Germanium-doped crystals that contain oxygen: gap between filled and empty levels and substitution energy

Here you find 10 germanium-doped crystals that contain oxygen with their gap between filled and empty levels and substitution energy, all calculated with PBEsol using Quantum ESPRESSO 7.5.

| crystal | crystal structure | defect | gap between filled and empty levels (eV) | substitution energy (eV) |
|---|---|---|---|---|
| ScAlO3 | R32 | Ge-doped, cell of 40 atoms | 0.03 | 5.173 |
| Al3NO3 | R-3m | Ge-doped, cell of 28 atoms | 0.00 | 8.776 |
| K2Sn2O3 | I2_13 | Ge-doped, cell of 28 atoms | 1.02 | -0.124 |
| HfSiSn2O8 | Cmm2 | Ge-doped, cell of 48 atoms | 2.01 | 0.408 |
| Al2SiO5 | Pnnm | Ge-doped, cell of 32 atoms | 0.00 | 5.590 |
| GaInCu2O4 | P-3m1 | Ge-doped, cell of 32 atoms | 0.00 | 1.665 |
| ZnGa4CdO8 | F-43m | Ge-doped, cell of 28 atoms | 0.00 | 1.671 |
| CaLi2SiO4 | I-42m | Ge-doped, cell of 32 atoms | 4.93 | 3.569 |
| AlCuO2 | R-3m | Ge-doped, +0.8% biaxial strain in the (0001) plane, cell of 28 atoms | 0.00 | 5.470 |
| CO2 | P3_121 | Ge-doped, cell of 27 atoms | 5.26 | -1.952 |

In most cases, the crystals whose substitution energy is higher are those whose gap between filled and empty levels is smaller. Not every pair fits. The gap between filled and empty levels of Ge-doped ScAlO3 is larger than that of Ge-doped GaInCu2O4 (0.03 eV against 0.00 eV), although the substitution energy of Ge-doped ScAlO3 is higher (5.173 eV against 1.665 eV). I also find an exception in Ge-doped CaLi2SiO4 and Ge-doped K2Sn2O3. With a higher substitution energy than Ge-doped K2Sn2O3 (3.569 eV versus -0.124 eV), Ge-doped CaLi2SiO4 still has a larger gap between filled and empty levels, 4.93 eV versus 1.02 eV. The 4 crystals that contain aluminium have a mean gap between filled and empty levels of 0.01 eV. For the others the mean is 2.20 eV. I treat the defects as neutral and take the pure elements as the source and sink for exchanged atoms.